The table below lists the lattice parameter a, maximum zone-centre phonon frequency without LO shift and minimum optical phonon frequency of 6 crystals of space group P6/mmm that contain gold. All values were calculated with PBEsol in the unnamed plane-wave code.

| crystal | a (Å) | max. phonon at Γ, no LO shift (cm⁻¹) | min. optical phonon at Γ (cm⁻¹) |
|---|---|---|---|
| SrGa2Au3 | 5.8773 | 196 | 32.4 |
| Ni3AuSn2 | 5.1989 | 262 | 34.7 |
| In2Ni3Au | 5.1069 | 247 | 28.9 |
| NaAu2 | 4.8150 | 184 | 23.0 |
| ThAu2 | 4.7477 | 146 | 65.9 |
| NbAu2 | 4.6204 | 177 | 58.0 |

The maximum zone-centre phonon frequency without LO shift and the lattice parameter a tend to increase together. The tendency does not hold for Ni3AuSn2 and SrGa2Au3: Ni3AuSn2 has the higher maximum zone-centre phonon frequency without LO shift, 262 cm⁻¹ against 196 cm⁻¹, but a smaller lattice parameter a, 5.1989 Å against 5.8773 Å. The lattice parameter a ranges from 4.6204 Å for NbAu2 to 5.8773 Å for SrGa2Au3.